The table below lists the formation energy, Fermi velocity and mean nearest-neighbour distance of 12 crystals that contain tungsten, all calculated with r2SCAN in VASP.

```
crystal	structure	formation energy (eV/atom)	mean Fermi velocity (×10⁵ m/s)	mean nearest-neighbour distance (Å)
ZrWC2	P-6m2	-0.49	3.1	2.2471
HfWC2	Pmm2	-0.13	3.2	2.2196
TiWGe	R3m	0.18	3.3	2.7568
TiTaW2	Cmm2	0.01	3.5	2.7351
ZrWGe2	P-6m2	0.01	3.9	2.5713
TiW	R-3m	0.29	3.9	2.8483
Al2W	antifluorite	0.70	4.2	2.6291
WMoSiC	P3m1	-0.04	4.6	2.2874
HfW	CsCl type	0.22	5.2	2.8748
WMoC2	P-6m2	-0.21	5.5	2.1992
NbWC	P3m1	-0.36	6.6	2.1457
WMo2	CdI2 type	0.00	8.0	2.7303
```

There is a rough trend in the table: a larger mean nearest-neighbour distance mostly comes with a higher formation energy. An exception to watch for is TiWGe. Its mean nearest-neighbour distance of 2.7568 Å is above the 2.6291 Å of Al2W, and still its formation energy (0.18 eV/atom) is lower than that of Al2W (0.70 eV/atom). Of all the entries, Al2W has the highest formation energy, at 0.70 eV/atom, and ZrWC2 has the lowest, at −0.49 eV/atom.